Below are 10 crystals of space group R-3m. Their mean nearest-neighbour distance and density were computed at the LAK level with VASP 6.6.1.

```
crystal  mean nearest-neighbour distance (Å)  density (g/cm³)
Li4BrN                                  2.11             2.44
Mo2As2O                                 2.14             5.72
ZrTiN2                                  2.22             6.25
SiGe                                    2.42             3.79
CsBiF4                                  2.44             5.81
NaLaO2                                  2.50             4.93
KLaO2                                   2.58             4.61
HfTaSi2                                 2.61             9.45
CsLuS2                                  2.93             5.40
NaYSe2                                  2.93             4.29
```

Compare KLaO2 and HfTaSi2. Their mean nearest-neighbour distances are nearly equal, 2.58 Å and 2.61 Å. Their densities differ clearly, 4.61 g/cm³ against 9.45 g/cm³. Does the density follow the mean nearest-neighbour distance? For these crystals, no clear pattern emerges.